This memo covers 9 crystals of space group I-42d that contain arsenic. For each one the table gives formation energy, lattice parameter a and density, as calculated with LDA in SIESTA.

```
crystal  formation energy (eV/atom)   a (Å)  density (g/cm³)
GePbAs2                      0.1292  7.0508             7.13
SiPbAs2                      0.0403  6.9368             6.64
SiSnAs2                      0.0875  6.8291             5.30
CdSnAs2                     −0.0692  6.0674             5.74
MgSiAs2                     −0.3081  5.9020             3.65
CdGeAs2                     −0.0268  5.8938             5.67
CdSiAs2                     −0.0918  5.8465             5.15
ZnSnAs2                     −0.0940  5.7958             5.65
ZnGeAs2                     −0.0698  5.6560             5.35
```

Sorting by lattice parameter a mostly sorts by formation energy as well: crystals with a larger lattice parameter a generally show a higher formation energy. MgSiAs2 and ZnGeAs2 are a case where it does not hold. MgSiAs2 has 5.9020 Å for lattice parameter a and ZnGeAs2 has 5.6560 Å, yet the formation energy of MgSiAs2 is lower, at −0.3081 eV/atom against −0.0698 eV/atom.

Close lattice parameter a values do not guarantee close formation energy values. MgSiAs2 and CdSiAs2 sit at 5.9020 Å and 5.8465 Å for lattice parameter a, but at −0.3081 eV/atom and −0.0918 eV/atom for formation energy. The series CdSiAs2 −0.0918 eV/atom, CdGeAs2 −0.0268 eV/atom, CdSnAs2 −0.0692 eV/atom swaps one element for the next one down its group, but the formation energy goes up at some steps and down at others.